Calculated density, formation energy, mean nearest-neighbour distance and density of states near the Fermi level for crystals that contain lithium

The density, formation energy, mean nearest-neighbour distance and density of states near the Fermi level given here for 9 crystals that contain lithium are results of PBE calculations carried out with CP2K.

| crystal | structure | density (g/cm³) | formation energy (eV/atom) | mean nearest-neighbour distance (Å) | DOS within 0.2 eV of the Fermi level (states/eV per atom) |
|---|---|---|---|---|---|
| Li2Pb | cubic Laves | 5.682 | −0.1578 | 3.00 | 0.44 |
| LiTlSnSb2 | P-4m2 | 5.252 | −0.0746 | 3.01 | 0.31 |
| Li5Sn2 | R-3m | 3.470 | −0.3764 | 2.82 | 0.17 |
| LiGa2Ge | Heusler | 4.908 | −0.0525 | 2.89 | 0.59 |
| LiPt7 | Fm-3m | 18.765 | −0.2565 | 2.78 | 1.13 |
| LiGe2C4 | Amm2 | 3.807 | 0.5828 | 1.72 | 0.30 |
| Li2CdSi2Sn | R3m | 4.006 | −0.0500 | 2.64 | 0.16 |
| Li2ZrMoO4 | P-6m2 | 5.350 | −2.1141 | 2.10 | 0.65 |
| LiPbAs | P4_2/mmc | 5.547 | −0.2059 | 2.65 | 0.21 |

A tendency is seen for the density of states near the Fermi level to be higher in crystals whose density is higher. This does not hold for LiPbAs and LiGa2Ge. The density of LiPbAs is higher, 5.547 g/cm³ against 4.908 g/cm³, while its density of states near the Fermi level is lower, 0.21 states/eV per atom against 0.59 states/eV per atom. Averaged over the 3 crystals that contain tin, the density of states near the Fermi level is 0.21 states/eV per atom. Over the other crystals it is 0.55 states/eV per atom.